For 8 cadmium-doped crystals, the maximum gap near the Fermi level, distance to the site's neighbours and change in volume per atom given here were calculated with PBE+D3(BJ), using GPAW.

```
crystal      crystal structure                      defect  max. gap near the Fermi level (eV)  mean distance to neighbours (Å)  change in volume (%)
Sb2SeSI2                Pmn2_1  Cd-doped, cell of 24 atoms                                1.45                           2.7083                 -0.23
Ga2SeS                    P3m1  Cd-doped, cell of 32 atoms                                0.72                           2.5183                  0.05
Ga3Te2Se                  C2/m  Cd-doped, cell of 36 atoms                                0.68                           2.7138                 -0.12
GaInSeS                    R3m  Cd-doped, cell of 28 atoms                                0.43                           2.6122                 -0.99
In2SeS                  P6_3mc  Cd-doped, cell of 32 atoms                                0.41                           2.6576                 -0.39
PbBi2Sb2Te7               P3m1  Cd-doped, cell of 36 atoms                                0.39                           3.0457                 -0.75
Ga3InSe4                  P3m1  Cd-doped, cell of 48 atoms                                0.34                           2.6072                 -1.01
Ga2TeSe                   P3m1  Cd-doped, cell of 32 atoms                                0.20                           2.7131                 -0.39
```

As a rule, though with some exceptions, the crystals with the larger changes in volume per atom also have the larger maximum gaps near the Fermi level. Not every pair follows the pattern. For Cd-doped Ga2TeSe and Cd-doped GaInSeS, the changes in volume per atom are -0.39 % and -0.99 %, so Cd-doped Ga2TeSe has the larger change in volume per atom, yet the maximum gaps near the Fermi level are 0.20 eV and 0.43 eV, and the maximum gap near the Fermi level of Cd-doped Ga2TeSe is the smaller one. At 1.45 eV, the maximum gap near the Fermi level of Cd-doped Sb2SeSI2 is the largest listed here. The smallest value, 0.20 eV, is that of Cd-doped Ga2TeSe. For the 4 crystals in the table that contain sulfur, the mean maximum gap near the Fermi level comes to 0.75 eV. The remaining crystals have a mean of 0.40 eV.